None of the values below were measured. The volume per atom, formation energy and density of these 8 crystals of space group C2 were calculated with PBEsol in SIESTA 5.4.2.

| crystal | volume per atom (Å³) | formation energy (eV/atom) | density (g/cm³) |
|---|---|---|---|
| CoCu2SnS4 | 18.812 | -0.37 | 4.8 |
| AlGa3In2As6 | 24.838 | -0.29 | 5.1 |
| TiCoSi3Ge | 13.247 | -0.28 | 5.5 |
| Ga2In4Sb3As3 | 29.748 | -0.16 | 5.5 |
| SbAsTe2Se | 29.048 | 0.00 | 6.1 |
| TiTaSi3Ge | 14.489 | -0.56 | 7.4 |
| InHgH2O2 | 12.440 | -0.75 | 7.8 |
| Ta3NbBi4 | 22.689 | 0.54 | 13.5 |

Ta3NbBi4 tops the list for formation energy with 0.54 eV/atom, while InHgH2O2 comes last with -0.75 eV/atom. Where the formation energy is higher, the volume per atom is mostly larger too. Not every pair fits. With a formation energy of -0.28 eV/atom, TiCoSi3Ge is ahead of CoCu2SnS4 at -0.37 eV/atom, but its volume per atom of 13.247 Å³ is smaller than the 18.812 Å³ of CoCu2SnS4. A further case is Ta3NbBi4 set beside Ga2In4Sb3As3. Here the higher formation energy belongs to Ta3NbBi4, 0.54 eV/atom against -0.16 eV/atom, yet Ta3NbBi4 comes out with a volume per atom of 22.689 Å³, which is smaller than the 29.748 Å³ of Ga2In4Sb3As3.